The table lists the maximum shift of a host atom and defect formation energy of 13 germanium interstitials, all calculated with PET-OMat-S in UPET.

```json
[
  {"crystal": "Si2GeN4", "crystal structure": "P1", "defect": "Ge interstitial, cell of 29 atoms", "max. shift of a host atom (Å)": 0.25, "defect formation energy (eV)": 4.6},
  {"crystal": "SiGe", "crystal structure": "zinc blende", "defect": "Ge interstitial, cell of 33 atoms", "max. shift of a host atom (Å)": 1.43, "defect formation energy (eV)": 3.6},
  {"crystal": "Ge3N4", "crystal structure": "P6_3/m", "defect": "Ge interstitial, cell of 43 atoms", "max. shift of a host atom (Å)": 0.06, "defect formation energy (eV)": 4.1},
  {"crystal": "LaAl2Ge2", "crystal structure": "P-3m1", "defect": "Ge interstitial, −1.5% biaxial strain in the (0001) plane, cell of 46 atoms", "max. shift of a host atom (Å)": 0.18, "defect formation energy (eV)": 1.9},
  {"crystal": "Si3Ge7C4", "crystal structure": "R3m", "defect": "Ge interstitial, cell of 43 atoms", "max. shift of a host atom (Å)": 2.12, "defect formation energy (eV)": 1.9},
  {"crystal": "Ge3C", "crystal structure": "P3m1", "defect": "Ge interstitial, cell of 33 atoms", "max. shift of a host atom (Å)": 1.65, "defect formation energy (eV)": 2.5},
  {"crystal": "Zr2SiGeS2", "crystal structure": "P-4m2", "defect": "Ge interstitial, cell of 25 atoms", "max. shift of a host atom (Å)": 0.39, "defect formation energy (eV)": 5.9},
  {"crystal": "Si3Ge", "crystal structure": "Amm2", "defect": "Ge interstitial, +0.75% biaxial strain in the (11-20) plane, cell of 33 atoms", "max. shift of a host atom (Å)": 0.16, "defect formation energy (eV)": 3.3},
  {"crystal": "Si2GeSn", "crystal structure": "Pmm2", "defect": "Ge interstitial, cell of 33 atoms", "max. shift of a host atom (Å)": 0.11, "defect formation energy (eV)": 2.5},
  {"crystal": "BeGeAsP", "crystal structure": "Pm", "defect": "Ge interstitial, cell of 33 atoms", "max. shift of a host atom (Å)": 0.17, "defect formation energy (eV)": 2.8},
  {"crystal": "Ge", "crystal structure": "diamond", "defect": "Ge interstitial, cell of 33 atoms", "max. shift of a host atom (Å)": 0.14, "defect formation energy (eV)": 3.0},
  {"crystal": "Si5Ge2C3", "crystal structure": "Cm", "defect": "Ge interstitial, cell of 31 atoms", "max. shift of a host atom (Å)": 0.93, "defect formation energy (eV)": 5.0},
  {"crystal": "ScInSiGeO7", "crystal structure": "P1", "defect": "Ge interstitial, cell of 34 atoms", "max. shift of a host atom (Å)": 1.44, "defect formation energy (eV)": 3.7}
]
```

In this table, maximum shift of a host atom and defect formation energy show no clear relation. The defects are neutral, and their energies refer to atoms exchanged with the pure elements.